The table below lists the band gap and effective electron mass of 11 crystals of three elements, all calculated with PBEsol+D3 in SIESTA. For the crystal structures we relied on a previous relaxation done with PBE.

\begin{tabular}{lrrr}
\hline
crystal & structure & band gap (eV) & electron mass (mₑ) \\
\hline
CaCO3 & Pnma & 4.6 & 1.32 \\
SrCO3 & Pnma & 4.5 & 0.59 \\
MgCO3 & Pnma & 4.4 & 1.79 \\
BaCO3 & Pnma & 4.3 & 0.55 \\
Mg6SeS5 & P3m1 & 2.7 & 0.23 \\
Zn6SeS5 & P3m1 & 1.6 & 0.15 \\
Ca6GaN5 & P6\_3/mcm & 0.9 & 0.37 \\
B6P5N & P31m & 0.8 & 0.34 \\
MgCd4Se5 & R3m & 0.7 & 0.08 \\
Al3Ga2Sb5 & Cm & 0.6 & 0.04 \\
LiBiO3 & R-3c & 0.4 & 0.43 \\
\hline
\end{tabular}

The largest band gap we found belongs to CaCO3, at 4.6 eV. The smallest belongs to LiBiO3, at 0.4 eV. Crystals with a larger band gap mostly also have a larger effective electron mass. This does not hold for Zn6SeS5 and LiBiO3, though: the band gap of Zn6SeS5 is larger (1.6 eV compared with 0.4 eV), yet its effective electron mass is smaller than that of LiBiO3 (0.15 mₑ compared with 0.43 mₑ).